We ran MS2 calculations in VASP 6.6.1 for 11 crystals that contain nickel. The table shows the resulting degree of spin polarisation near the Fermi level and maximum atomic spin moment. All crystal structures had been relaxed with PBE before these calculations. The column with mean atomic mass needs no calculation. The formula fixes it.

\begin{tabular}{lrrrr}
\hline
crystal & structure & mean atomic mass (u) & degree of spin polarisation (\%) & max. spin moment of an atom (μB) \\
\hline
MnGaNiSn & F-43m & 76 & 43 & 3.815 \\
CrFeNi3Pt3 & P-4m2 & 109 & 29 & 3.275 \\
FeNi & R-3m & 57 & 68 & 2.744 \\
CoNi2PtB2 & Fmm2 & 66 & 8 & 1.333 \\
MnNiGeSn & F-43m & 76 & 6 & 3.996 \\
Nb2Ni3Ag & R-3m & 78 & 27 & 0.603 \\
NiAg & R-3m & 83 & 51 & 1.013 \\
Fe2Ni5Pt & Pmmm & 75 & 52 & 3.163 \\
Ni2AuIr & Pmmm & 127 & 8 & 0.682 \\
Co2Ni2SiGe & P3m1 & 56 & 14 & 1.242 \\
CoNiRu2Si4 & Pm & 54 & 26 & 0.572 \\
\hline
\end{tabular}

In degree of spin polarisation near the Fermi level, MnNiGeSn sits at the bottom with 6 %. FeNi sits at the top with 68 %. The degree of spin polarisation near the Fermi level and the maximum atomic spin moment show no clear relation in this table. NiAg and Fe2Ni5Pt have nearly the same degree of spin polarisation near the Fermi level (51 % and 52 %). Their maximum atomic spin moment differs clearly: 1.013 μB against 3.163 μB.